For this exercise I calculated the mean nearest-neighbour distance and surface energy of 10 films that contain manganese with MEAM, running LAMMPS, and collected the results in the table below.

```
crystal	crystal structure	film	mean nearest-neighbour distance (Å)	surface energy (J/m²)
MnFeCoNi(110)	P4mm	6.1 Å	2.41	1.792
MnCo2Ni(110)	Pmm2	8.2 Å	2.45	1.646
MnFe2Co2(001)	C2/m	4.5 Å	2.36	2.152
MnFeNi2(110)	P4/mmm	3.7 Å	2.42	1.918
Mn2FeNi(110)	P4/mmm	4.0 Å	2.49	1.484
MnNi(110)	P4/mmm	8.3 Å	2.48	0.952
MnNi3(311)	Cu3Au type	5.3 Å	2.45	1.933
MnFeCo2(010)	Imm2	6.0 Å	2.41	2.045
MnFe2Co(110)	P4mm	6.0 Å	2.41	2.048
MnNi2(110)	I4/mmm	3.7 Å	2.44	1.829
```

I see a tendency for mean nearest-neighbour distance and surface energy to move in opposite directions, with some exceptions. There are exceptions, such as MnNi3(311) and MnFeCoNi(110): MnNi3(311) has the larger mean nearest-neighbour distance (2.45 Å against 2.41 Å), yet its surface energy is higher (1.933 J/m² against 1.792 J/m²). Of all entries, Mn2FeNi(110) has the largest mean nearest-neighbour distance, at 2.49 Å, and MnFe2Co2(001) the smallest, at 2.36 Å.